## Calculated outward shift of the neighbours and defect formation energy of point defects in crystals that contain tin

This table holds calculated values for 11 point defects in crystals that contain tin. It gives their outward shift of the neighbours and defect formation energy. MACE-MPA-0 in MACE 0.3.16 was used.

| crystal | crystal structure | defect | mean outward shift of neighbours (Å) | defect formation energy (eV) |
|---|---|---|---|---|
| MgSn2O4 | Imma | Mg vacancy, cell of 27 atoms | 0.33 | 3.339 |
| SnTe2 | Fd-3m | Te vacancy, cell of 23 atoms | 0.28 | 0.031 |
| SiSnC | P3m1 | Sn-on-Si antisite (3-fold site), cell of 24 atoms | 0.20 | 0.683 |
| Zn2HgSn3P6 | P-4m2 | Hg-on-Zn antisite, cell of 24 atoms | 0.15 | 0.987 |
| Zn2GeSnO6 | R3 | Sn-on-Ge antisite, cell of 40 atoms | 0.12 | 0.074 |
| SnSiO4 | I4_1/amd | Sn vacancy, cell of 35 atoms | 0.11 | 10.557 |
| MgZnSn2O6 | R3 | Zn-on-Sn antisite (site 2 of 2), cell of 40 atoms | 0.04 | 3.202 |
| GeSnO4 | Pnc2 | O vacancy (next to 1 Ge and 2 Sn), cell of 23 atoms | -0.01 | 3.878 |
| Si5Ge5Sn2 | Pm | Ge vacancy (site 3 of 5), cell of 23 atoms | -0.25 | 2.151 |
| Si14GeSn | P-42m | Si vacancy (site 5 of 5), cell of 31 atoms | -0.32 | 2.192 |
| Si9GeSn4 | R3m | Sn vacancy (site 1 of 4), cell of 41 atoms | -0.47 | -0.404 |

The largest value of the outward shift of the neighbours is 0.33 Å, for the Mg vacancy in MgSn2O4. The smallest is -0.47 Å, for the Sn vacancy in Si9GeSn4. In this table, the defect formation energy does not follow the outward shift of the neighbours in any clear way. The mean outward shift of the neighbours is -0.19 Å for the crystals that contain germanium. There are 5 of them. The mean for all other crystals is 0.18 Å. The defects carry no charge. Their energies refer to the pure elements as the source and sink of atoms.